The table below gives the densities of states at the Fermi level of 7 crystals of three elements, calculated with PBEsol in GPAW 26.7.0. Before these calculations, all structures were relaxed with PBE. Mean atomic masses are derived from the formulas and are not outputs of the calculations.

```
crystal          mean atomic mass (u)  DOS at the Fermi level (states/eV per atom)
Si4Ge3C (P-43m)                 42.78                                        0.057
LiAuSe2 (C2/c)                  90.46                                        0.164
VWO5 (I4mm)                     44.97                                        0.316
WMoO5 (I4mm)                    51.40                                        0.402
WMoN2 (Pmm2)                    76.95                                        0.540
VWSb2 (P-3m1)                  119.58                                        0.951
MnWSb2 (P-3m1)                 120.57                                        1.147
```

Among these crystals, MnWSb2 has the highest density of states at the Fermi level (1.147 states/eV per atom) and Si4Ge3C the lowest (0.057 states/eV per atom). On the whole, the mean atomic mass and the density of states at the Fermi level rise together: a higher mean atomic mass mostly goes with a higher density of states at the Fermi level. The trend does not hold for LiAuSe2 and WMoO5. Although LiAuSe2 has a higher mean atomic mass (90.46 u versus 51.40 u), its density of states at the Fermi level is lower, at 0.164 states/eV per atom compared with 0.402 states/eV per atom.